Status of the band gap and surface energy calculations for films that contain indium

In this round I calculated band gap and surface energy for 18 films that contain indium using SIESTA 5.4.2 with PBE, and I list the values here.

```
crystal             crystal structure    film  band gap (eV)  surface energy (J/m²)
Sc5InN6(100)                     C2/m   9.6 Å          0.620                  2.656
La2InNi2(101)                  P4/mbm   3.5 Å          0.000                  1.218
La2ScInO6(010)                 P2_1/c   8.6 Å          2.597                  1.146
MnAlInCu(110)                    P4mm   4.2 Å          0.000                  1.117
ScInN2(110)                    P4/mmm   9.2 Å          0.000                  0.929
Mg5In(10-10)                    P-62m   4.8 Å          0.000                  0.829
Al2In3P5(11-20)                   R3m   8.2 Å          1.461                  0.647
Al2InAs3(11-20)                  P3m1   6.2 Å          0.481                  0.645
In2Au(110)               antifluorite   9.5 Å          0.000                  0.570
In4NiAg(100)                     I422   6.8 Å          0.000                  0.551
Al2GaIn2Sb5(11-20)                R3m   6.8 Å          0.233                  0.466
GaIn3As4(11-20)                   R3m   8.6 Å          0.961                  0.448
GaIn4Sb5(010)                      Cm   9.3 Å          0.766                  0.376
InCuSeS(11-20)                    R3m   6.0 Å          0.388                  0.351
InBi(110)                 zinc blende  14.5 Å          0.000                  0.286
InSb2P3(11-20)                  P-6m2   9.3 Å          0.000                  0.180
AlInSe3(10-10)                    R32   7.8 Å          1.013                  0.139
In2Se3(0001)                     R-3c   9.4 Å          1.130                 -0.011
```

I split the table: the mean band gap is 1.072 eV for the 3 crystals that contain scandium and 0.429 eV for the remaining ones. As far as these results go, there is no clear link between band gap and surface energy.